## Lattice parameter a, effective hole mass and effective electron mass across crystals of space group P3m1 that contain selenium

This covers 13 crystals of space group P3m1 that contain selenium. For each one the table gives lattice parameter a, effective hole mass and effective electron mass, calculated with LDA in GPAW.

| crystal | a (Å) | hole mass (mₑ) | electron mass (mₑ) |
|---|---|---|---|
| W2Se3S | 3.215 | 0.799 | 0.44 |
| MgPbSe2 | 4.203 | 0.505 | 0.38 |
| Mg8Te2Se3S3 | 4.170 | 0.480 | 0.22 |
| MgZn2SeS2 | 3.869 | 0.332 | 0.16 |
| Cd8SeS7 | 4.086 | 0.328 | 0.09 |
| Al2TeSe | 3.870 | 0.302 | 0.44 |
| Ga4TeSe2S | 3.766 | 0.285 | 0.11 |
| Al3Ga5Se8 | 3.714 | 0.277 | 0.45 |
| Mg2HgSeS2 | 4.076 | 0.248 | 0.11 |
| Ga4TeSeS2 | 3.726 | 0.246 | 0.13 |
| In4SeS3 | 3.844 | 0.192 | 0.11 |
| AlGa3Te2Se2 | 3.873 | 0.161 | 0.10 |
| GaIn3Se3S | 3.859 | 0.117 | 0.07 |

For lattice parameter a, MgPbSe2 is at the top with 4.203 Å. W2Se3S is at the bottom with 3.215 Å. There is no clear trend between effective electron mass and lattice parameter a in these crystals. Of these crystals, 4 contain magnesium. Their mean lattice parameter a is 4.080 Å, against 3.773 Å for the rest.